# Worked example on point defects in crystals that contain germanium: maximum shift of a host atom and outward shift of the neighbours

The values in the table were not taken from experiment but calculated with r2SCAN in the unnamed code: they gave the maximum shift of a host atom and outward shift of the neighbours of 13 point defects in crystals that contain germanium.

```
crystal	crystal structure	defect	max. shift of a host atom (Å)	mean outward shift of neighbours (Å)
Ge3N4	P31c	N vacancy (site 3 of 4), cell of 27 atoms	0.200	-0.097
Ge7Sn	R3m	Sn-on-Ge antisite (site 6 of 7), cell of 32 atoms	0.126	0.108
TiVGe4	F222	Ti vacancy, cell of 35 atoms	0.159	-0.072
W4Si5Ge3	Amm2	Si-on-W antisite (next to 2 Ge and 8 Si), cell of 24 atoms	0.205	0.030
Si2Ge3Sn	P3m1	Sn-on-Ge antisite (site 2 of 6), cell of 48 atoms	0.165	0.111
TiGeO4	Cmmm	Ge vacancy, cell of 23 atoms	0.518	0.211
Si3Ge7C4	R3m	C vacancy (site 3 of 4), cell of 41 atoms	1.185	-0.238
HfGeO4	P6_3mc	Ge-on-Hf antisite, cell of 36 atoms	0.202	-0.185
Si4GeC3	P-4m2	Si vacancy (next to 4 C), cell of 31 atoms	0.223	0.199
Fe4Si3Ge	R3	Fe-on-Si antisite, cell of 32 atoms	0.154	-0.004
Si2Ge7Sn	R3m	Sn vacancy, cell of 39 atoms	0.497	-0.375
Ti5Ge3	P6_3/mcm	Ti vacancy (8-fold site), cell of 31 atoms	0.102	-0.057
CuAgHgGeTe4	I-4	Ge-on-Ag antisite, cell of 32 atoms	0.336	0.113
```

The maximum shift of a host atom did not follow the outward shift of the neighbours in any clear way here. The maximum shift of a host atom was largest for the C vacancy in Si3Ge7C4 and smallest for the Ti vacancy in Ti5Ge3, with values of 1.185 Å and 0.102 Å.